Calculated values of the maximum zone-centre phonon frequency without LO shift, volume per atom, formation energy and density are presented for 16 crystals that contain mercury. The calculations were carried out with UPET 0.3.1 at the PET-OMat-S+D3(BJ) level.

<table>
<tr><th>crystal</th><th>max. phonon at Γ, no LO shift (cm⁻¹)</th><th>volume per atom (Å³)</th><th>formation energy (eV/atom)</th><th>density (g/cm³)</th></tr>
<tr><td>CdHgCl4 (C2/m)</td><td>220.2</td><td>25.7</td><td>-1.084</td><td>4.898</td></tr>
<tr><td>CdHg3Cl8 (P-42m)</td><td>267.7</td><td>27.8</td><td>-0.917</td><td>4.958</td></tr>
<tr><td>HgICl (P-4m2)</td><td>208.3</td><td>34.0</td><td>-0.677</td><td>5.917</td></tr>
<tr><td>Zn3HgSeS3 (Pm)</td><td>314.8</td><td>21.7</td><td>-0.628</td><td>5.469</td></tr>
<tr><td>HgPb3Se4 (Pm)</td><td>160.2</td><td>33.8</td><td>-0.315</td><td>6.995</td></tr>
<tr><td>ZnHg2Se3 (I-4m2)</td><td>199.4</td><td>27.1</td><td>-0.305</td><td>7.192</td></tr>
<tr><td>HgSnSe2 (Cm)</td><td>205.3</td><td>26.7</td><td>-0.254</td><td>7.421</td></tr>
<tr><td>HgZnTe2 (P-4m2)</td><td>173.6</td><td>31.5</td><td>-0.225</td><td>6.868</td></tr>
<tr><td>HgZnTe2 (P3m1)</td><td>173.9</td><td>31.6</td><td>-0.214</td><td>6.845</td></tr>
<tr><td>Hg7Se2S5 (R3m)</td><td>278.3</td><td>26.9</td><td>-0.177</td><td>7.590</td></tr>
<tr><td>Hg5TeSeS3 (Imm2)</td><td>247.2</td><td>28.4</td><td>-0.152</td><td>7.643</td></tr>
<tr><td>ZnHg4Te5 (Imm2)</td><td>173.9</td><td>33.7</td><td>-0.140</td><td>7.428</td></tr>
<tr><td>Hg6Te2Se3S (P3m1)</td><td>246.7</td><td>30.8</td><td>-0.119</td><td>7.765</td></tr>
<tr><td>Hg4Te2SeS (P-42m)</td><td>219.5</td><td>31.4</td><td>-0.115</td><td>7.736</td></tr>
<tr><td>Hg4Te3Se (P-43m)</td><td>148.2</td><td>33.8</td><td>-0.098</td><td>7.773</td></tr>
<tr><td>HgPbTe2 (P3m1)</td><td>136.1</td><td>37.5</td><td>-0.046</td><td>7.330</td></tr>
</table>

HgPbTe2 shows the largest volume per atom of the set (37.5 Å³). At the other end lies Zn3HgSeS3, with 21.7 Å³. On the whole, the data show an inverse tendency, with a smaller volume per atom mostly found alongside a higher maximum zone-centre phonon frequency without LO shift. HgICl and HgZnTe2 (P-4m2) run counter to this tendency. The maximum zone-centre phonon frequency without LO shift of HgICl (208.3 cm⁻¹) exceeds that of HgZnTe2 (P-4m2) (173.6 cm⁻¹), whereas the volume per atom of HgICl (34.0 Å³) is larger than that of HgZnTe2 (P-4m2) (31.5 Å³). Comparing HgICl with HgSnSe2, the maximum zone-centre phonon frequency without LO shift is almost unchanged (208.3 cm⁻¹ and 205.3 cm⁻¹), yet the volume per atom separates them clearly, with 34.0 Å³ and 26.7 Å³.